### Calculated minimum direct gaps of crystals that contain silicon

Here we give the minimum direct gaps of 15 crystals that contain silicon. The values come from RPBE calculations in GPAW 26.7.0. We did not relax the structures again. They had been relaxed with PBE before. Unlike the other columns, the mean atomic mass follows directly from the formula.

```
crystal,structure,mean atomic mass (u),minimum direct gap (eV)
Ba3SiSe,P3m1,103.81,0.5
HfSi3O8,P3,32.56,5.1
SiSn,P-6m2,73.40,0.2
Li2Sc2SiGe3O12,P1,27.09,4.1
SiC,P6_3mc,20.05,2.9
Si3Ge5,Cm,55.93,0.3
Ca3SiSe,P3m1,45.46,0.9
SnSiO4,Cmmm,35.13,1.9
OsSi,P2_13,109.16,0.5
Li2Ga2SiGe3O12,P1,29.56,3.3
Si4Ge5Sn,Imm2,59.42,0.4
TiSi3O8,P3,21.68,4.3
Si2GeSnO8,Pmmm,31.29,1.6
Si3SnO8,P3m1,27.58,3.1
Mg2SiO4,P-3m1,20.10,3.1
```

Crystals with a larger minimum direct gap mostly have a lower mean atomic mass. There are exceptions. Among the departures from this tendency is HfSi3O8. Its minimum direct gap of 5.1 eV exceeds the 2.9 eV of SiC, whereas its mean atomic mass (32.56 u) is higher than the 20.05 u found for SiC. The minimum direct gap ranges from 0.2 eV for SiSn to 5.1 eV for HfSi3O8. Split the table in two. The 8 crystals that contain oxygen have a mean minimum direct gap of 3.3 eV. The remaining ones average 0.8 eV.